The work function and mean nearest-neighbour distance shown below were computed for 11 films that contain carbon using PBE in Quantum ESPRESSO 7.5.

| crystal | crystal structure | film | work function (eV) | mean nearest-neighbour distance (Å) |
|---|---|---|---|---|
| TaNbC2(100) | C2/m | 15.7 Å | 3.621 | 2.1757 |
| Zr2HfCN2(110) | I4mm | 6.9 Å | 2.697 | 2.2327 |
| Ta4WC5(100) | I4/m | 3.5 Å | 4.104 | 2.0804 |
| WSiC2(11-20) | R3m | 7.8 Å | 4.592 | 1.8967 |
| ZrTiCS(11-20) | R3m | 8.4 Å | 3.437 | 2.2182 |
| Zr4TiC5(100) | C2/m | 9.5 Å | 3.458 | 2.1712 |
| ZrNb3C4(11-20) | R-3m | 4.8 Å | 3.777 | 2.1832 |
| NbC(110) | zinc blende | 3.4 Å | 4.234 | 2.0131 |
| ZrC(110) | rock salt | 10.0 Å | 3.221 | 2.2394 |
| NbSiC2(11-20) | P6_3mc | 8.0 Å | 3.816 | 1.9126 |
| ZrHfCN(110) | P4/mmm | 6.9 Å | 2.899 | 2.2519 |

The work function ranges from 2.697 eV for Zr2HfCN2(110) to 4.592 eV for WSiC2(11-20). Crystals with a larger work function tend to have a smaller mean nearest-neighbour distance. An example of an exception is provided by ZrNb3C4(11-20) and Zr4TiC5(100). The work function is larger for ZrNb3C4(11-20) (3.777 eV) than for Zr4TiC5(100) (3.458 eV), but the mean nearest-neighbour distance is larger for ZrNb3C4(11-20), at 2.1832 Å against 2.1712 Å. The 6 crystals that contain zirconium have a mean work function of 3.248 eV, compared with 4.073 eV for the rest.